### Results for crystals that contain rhodium: density and volume per atom

The density and volume per atom in the following table are calculated values. They were obtained with PBEsol in the unnamed plane-wave code for 11 crystals that contain rhodium. The mean atomic mass in the table is not a result of the calculations. It follows directly from the chemical formula.

```
crystal,structure,density (g/cm³),mean atomic mass (u),volume per atom (Å³)
Ag3Rh3Sb2,P4mm,10.91,109.5,16.7
Nb5VCoRh,Pmm2,8.97,84.7,15.7
RhMo3,Pm-3n,10.86,97.7,14.9
Ti4NiRh5,P4/mmm,9.08,76.5,14.0
RhRu5,R32,12.62,101.4,13.3
Al2RhOs,Heusler,10.88,86.8,13.2
Al4Rh3Ru,Im-3m,8.21,64.7,13.1
LaRhO3,Pnma,7.85,58.0,12.3
Co2RhMo,P4/mmm,10.87,79.2,12.1
MnFeRhSi,F-43m,8.54,60.4,11.8
Rh3O4,Fd-3m,7.77,53.2,11.4
```

The volume per atom ranges from 11.4 Å³ for Rh3O4 to 16.7 Å³ for Ag3Rh3Sb2. As a tendency, a crystal with a larger volume per atom also has a higher mean atomic mass. Not every pair fits. Take Nb5VCoRh (volume per atom 15.7 Å³, mean atomic mass 84.7 u) and RhRu5 (volume per atom 13.3 Å³, mean atomic mass 101.4 u): Nb5VCoRh has the larger volume per atom, yet its mean atomic mass is lower. The volume per atom is practically the same for RhRu5 (13.3 Å³) and for Al4Rh3Ru (13.1 Å³). Even so, the mean atomic mass of RhRu5 is 101.4 u and that of Al4Rh3Ru is 64.7 u.